## Results for point defects in crystals that contain silicon: change in volume per atom, maximum gap near the Fermi level and substitution energy

Calculations with PBEsol in VASP yield the change in volume per atom, maximum gap near the Fermi level and substitution energy of 9 point defects in crystals that contain silicon, which the table collects.

<table>
<tr><th>crystal</th><th>crystal structure</th><th>defect</th><th>change in volume (%)</th><th>max. gap near the Fermi level (eV)</th><th>substitution energy (eV)</th></tr>
<tr><td>SnSiO4</td><td>Cmmm</td><td>Ga-doped, cell of 24 atoms</td><td>−2.073</td><td>2.480</td><td>0.61</td></tr>
<tr><td>Si9Ge</td><td>I-4</td><td>P-doped, cell of 30 atoms</td><td>−0.911</td><td>0.458</td><td>0.15</td></tr>
<tr><td>BaSi2</td><td>Pnma</td><td>P-doped, cell of 24 atoms</td><td>−0.787</td><td>0.636</td><td>−0.29</td></tr>
<tr><td>Si13Ge3</td><td>Cm</td><td>P-doped, cell of 32 atoms</td><td>−0.613</td><td>0.231</td><td>0.14</td></tr>
<tr><td>SiSn5C6</td><td>P31m</td><td>N-doped, cell of 36 atoms</td><td>0.313</td><td>1.102</td><td>−0.37</td></tr>
<tr><td>Mg2HfSiAs4</td><td>I-4</td><td>Ga-doped, cell of 32 atoms</td><td>0.617</td><td>0.839</td><td>0.67</td></tr>
<tr><td>Si3GeSn</td><td>Cm</td><td>Bi-doped, cell of 30 atoms</td><td>0.660</td><td>0.312</td><td>1.09</td></tr>
<tr><td>Mg2TiSiO6</td><td>R3</td><td>Ga-doped, cell of 40 atoms</td><td>2.460</td><td>3.280</td><td>4.81</td></tr>
<tr><td>SiC</td><td>zinc blende</td><td>In-doped, cell of 32 atoms</td><td>2.981</td><td>1.257</td><td>4.26</td></tr>
</table>

On the whole, a higher substitution energy goes with a larger change in volume per atom. Ga-doped SnSiO4 and N-doped SiSn5C6 depart from this pattern. The substitution energy is higher for Ga-doped SnSiO4 (0.61 eV) than for N-doped SiSn5C6 (−0.37 eV), yet the change in volume per atom of Ga-doped SnSiO4, at −2.073 %, is smaller than the 0.313 % found for N-doped SiSn5C6.